Calculated maximum atomic spin moment and gap between filled and empty levels of point defects in crystals that contain nitrogen

Values of maximum atomic spin moment and gap between filled and empty levels are given for 8 point defects in crystals that contain nitrogen. All were calculated with PBE in Quantum ESPRESSO. Structures: relaxed with PBEsol prior to the calculations reported here.

| crystal | crystal structure | defect | max. spin moment of an atom (μB) | gap between filled and empty levels (eV) |
|---|---|---|---|---|
| Si5GeN8 | I-4 | Bi-doped, cell of 28 atoms | 0.13 | 0.000 |
| Zr3N4 | I-43d | Zr vacancy, cell of 27 atoms | 0.39 | 0.000 |
| BN | Cmc2_1 | H interstitial, +1.6% biaxial strain in the (11-20) plane, cell of 33 atoms | 0.15 | 1.033 |
| Si3Ge3N8 | R3 | C-doped, cell of 28 atoms | 0.42 | 1.086 |
| Sc2Al3InN6 | P31m | Ge-doped, cell of 36 atoms | 0.18 | 0.000 |
| Si2GeN4 | Cc | N vacancy (site 2 of 4), cell of 27 atoms | 0.09 | 0.072 |
| MgSiN2 | I-42d | Mg vacancy, cell of 31 atoms | 0.30 | 0.383 |
| AlN | rock salt | Sn-doped, cell of 54 atoms | 0.17 | 0.000 |

Sorting the entries by maximum atomic spin moment does not bring the gap between filled and empty levels into any clear order.